## Crystals that contain lithium: mean nearest-neighbour distance and band gap

For 8 crystals that contain lithium, mean nearest-neighbour distance and band gap were computed at the r2SCAN level using VASP and are summarized in the table.

| crystal | mean nearest-neighbour distance (Å) | band gap (eV) |
|---|---|---|
| CsLi3S2 (P-3m1) | 2.50 | 3.082 |
| Li7BiO6 (R3) | 1.93 | 2.674 |
| LiCu2N2 (I4/mmm) | 1.92 | 0.000 |
| LiScRu2O6 (I-42m) | 1.99 | 0.000 |
| Li2TlSb (Heusler) | 3.05 | 0.543 |
| SrLi4CS (P-6m2) | 2.26 | 0.624 |
| Li2GaAu (F-43m) | 2.67 | 0.000 |
| LiVPO5 (Pnma) | 1.63 | 0.830 |

For Li7BiO6 and LiCu2N2, mean nearest-neighbour distance agrees closely (1.93 Å against 1.92 Å), but band gap does not (2.674 eV against 0.000 eV). No correlation between mean nearest-neighbour distance and band gap can be identified from these values.